The work function and density of states near the Fermi level of films with (11-20) faces that contain carbon

The entries of the following table give the work function and density of states near the Fermi level of 10 films with (11-20) faces that contain carbon, as computed with LDA in SIESTA 5.4.2. All structures entering these calculations had previously been relaxed with PBEsol.

| crystal | crystal structure | film | work function (eV) | DOS within 0.2 eV of the Fermi level (states/eV per atom) |
|---|---|---|---|---|
| NbSi2C3(11-20) | P3m1 | 7.9 Å | 4.3 | 0.261 |
| VSiC2(11-20) | R3m | 4.6 Å | 4.9 | 0.413 |
| WSiC2(11-20) | P3m1 | 4.6 Å | 4.6 | 0.426 |
| ZrTi2CN2(11-20) | P3m1 | 9.3 Å | 3.2 | 0.447 |
| ZrTaC2(11-20) | R-3m | 4.8 Å | 3.7 | 0.514 |
| HfMoCN(11-20) | P3m1 | 7.4 Å | 3.9 | 0.561 |
| ZrWC2(11-20) | P-6m2 | 6.2 Å | 3.5 | 0.570 |
| HfWCN(11-20) | P3m1 | 4.5 Å | 3.8 | 0.790 |
| TaNbC(11-20) | P3m1 | 4.7 Å | 3.4 | 0.798 |
| HfTiC(11-20) | R3m | 4.8 Å | 3.1 | 1.035 |

Of the crystals listed, HfTiC(11-20) has the highest density of states near the Fermi level (1.035 states/eV per atom), while the lowest density of states near the Fermi level belongs to NbSi2C3(11-20) (0.261 states/eV per atom). On the whole, the work function runs against the density of states near the Fermi level, with crystals of higher density of states near the Fermi level mostly showing a smaller work function.

The trend does not hold for every pair. For HfWCN(11-20) the density of states near the Fermi level is 0.790 states/eV per atom, higher than the 0.447 states/eV per atom of ZrTi2CN2(11-20), but the work function of HfWCN(11-20) is 3.8 eV, which is larger than the 3.2 eV found for ZrTi2CN2(11-20). For the 3 crystals that contain silicon, the density of states near the Fermi level averages 0.367 states/eV per atom. The remaining entries average 0.674 states/eV per atom.